## Computed minimum direct gaps of crystals that contain calcium

The minimum direct gaps given here for 10 crystals that contain calcium were obtained by calculation, using PBEsol as implemented in VASP. The crystal structures had been relaxed with r2SCAN before these calculations were made. The column with the mean atomic mass is derived from the formula of each crystal rather than calculated.

| crystal | structure | mean atomic mass (u) | minimum direct gap (eV) |
|---|---|---|---|
| CaCl2 | Pnnm | 37.0 | 5.37 |
| CaZrO3 | P4mm | 35.9 | 3.74 |
| Ca2NbBiO6 | Amm2 | 47.8 | 3.21 |
| CaHfAl2O6 | P4/mmm | 36.9 | 2.83 |
| CaTiO3 | I4/mcm | 27.2 | 2.26 |
| CaTiO3 | cubic perovskite | 27.2 | 2.25 |
| CaTiO3 | Cmcm | 27.2 | 2.09 |
| BaCa2Ti3O9 | Cmmm | 33.7 | 1.98 |
| Ba4CaSn5O15 | P4/mmm | 56.9 | 1.48 |
| Ca4P2O | I4/mmm | 34.0 | 1.41 |

Knowing the mean atomic mass of a crystal in this set does not tell you much about its minimum direct gap.